**Crystals of space group C2/m: formation energy and density**

This memo covers 20 crystals of space group C2/m. Their formation energy and density were calculated with VASP 6.6.1 using r2SCAN, and the results are tabulated below. The mean atomic mass is not a calculated result: it follows directly from the chemical formula.

| crystal | formation energy (eV/atom) | mean atomic mass (u) | density (g/cm³) |
|---|---|---|---|
| CdHg2C3N6 | 0.28 | 53 | 6.3 |
| Pd2W3Si4 | 0.05 | 97 | 11.3 |
| Ni3Sn2Bi2 | -0.01 | 119 | 10.2 |
| Ag3BiTe4 | -0.10 | 130 | 7.8 |
| Cu3Au4PdSn4 | -0.13 | 130 | 11.8 |
| AlIn2N3 | -0.27 | 50 | 7.3 |
| CdPb3Te4 | -0.47 | 156 | 7.8 |
| Ti3Al2Ga | -0.48 | 45 | 4.7 |
| VMnAlB2 | -0.50 | 31 | 5.4 |
| Ta2S5 | -0.82 | 75 | 4.1 |
| Hf2TaNbC4 | -0.98 | 85 | 12.0 |
| Y2C3N6 | -1.01 | 27 | 3.5 |
| Hf4Ta3C7 | -1.03 | 96 | 13.5 |
| Zr7HfC8 | -1.08 | 57 | 7.3 |
| ScBN2 | -1.29 | 21 | 3.7 |
| Ti5Al3N8 | -1.70 | 27 | 4.9 |
| GaInSiO4 | -1.89 | 40 | 4.5 |
| Sc5Al2N7 | -1.90 | 27 | 4.2 |
| Hf5TiN6 | -1.98 | 85 | 12.6 |
| LaCO | -2.21 | 56 | 5.4 |

There is a general tendency for the density to be higher where the mean atomic mass is higher. CdPb3Te4 and Hf5TiN6 are an exception: the mean atomic mass of CdPb3Te4 is higher (156 u against 85 u), but its density of 7.8 g/cm³ is lower than that of Hf5TiN6 (12.6 g/cm³).

Although the atoms of CdPb3Te4 are heavier than those of Hf5TiN6, CdPb3Te4 is less dense. The reason is its larger volume per atom, 33.14 Å³ compared with 11.22 Å³. Ta2S5 and VMnAlB2 should be flagged as well. In spite of the higher mean atomic mass of Ta2S5 (75 u, compared with 31 u for VMnAlB2), the density of Ta2S5 is lower, at 4.1 g/cm³ against 5.4 g/cm³. Ta2S5 is the less dense of the two despite its heavier atoms, because they take up more room: 30.00 Å³ per atom against 9.45 Å³ for VMnAlB2.